We used the unnamed code with r2SCAN to calculate the substitution energy, distance to the site's neighbours, maximum gap near the Fermi level and maximum atomic spin moment of 8 point defects in crystals that contain gallium, and the table summarizes what came out.

```
crystal    crystal structure                             defect  substitution energy (eV)  mean distance to neighbours (Å)  max. gap near the Fermi level (eV)  max. spin moment of an atom (μB)
ZnGa2S4                  I-4         Cl-doped, cell of 35 atoms                       1.3                             2.54                                 1.9                             0.215
GaInSe2                    –  Pb-doped, sheet, cell of 32 atoms                       1.4                             2.87                                 0.7                             0.146
GaTeCl                     –  Sn-doped, sheet, cell of 36 atoms                       1.4                             2.40                                 1.1                             0.156
ZnAlGaO4                Imma         Li-doped, cell of 28 atoms                       1.5                             1.97                                 4.2                             0.124
MgGa2O4                 Imma         Zn-doped, cell of 56 atoms                       3.4                             1.95                                 3.3                             0.154
Al3GaO6                   R3         Ge-doped, cell of 40 atoms                       3.5                             2.08                                 3.6                             0.217
Ca2Ga2O5                Ima2          P-doped, cell of 36 atoms                       7.2                             2.32                                 1.1                             0.369
AlGa2InO6                 R3         Hg-doped, cell of 40 atoms                       9.6                             2.23                                 2.1                             0.189
```

Li-doped ZnAlGaO4 stands out with the largest maximum gap near the Fermi level, 4.2 eV, whereas the smallest value, 0.7 eV, is found for Pb-doped GaInSe2. As a rule, though not in every case, the crystals with a larger maximum gap near the Fermi level are those with a smaller distance to the site's neighbours. A counterexample is Cl-doped ZnGa2S4, whose maximum gap near the Fermi level (1.9 eV) is larger than that of P-doped Ca2Ga2O5 (1.1 eV) but whose distance to the site's neighbours (2.54 Å) is larger than the value for P-doped Ca2Ga2O5 (2.32 Å). Defect energies are given for neutral defects, with the pure elements as the source and sink of atoms.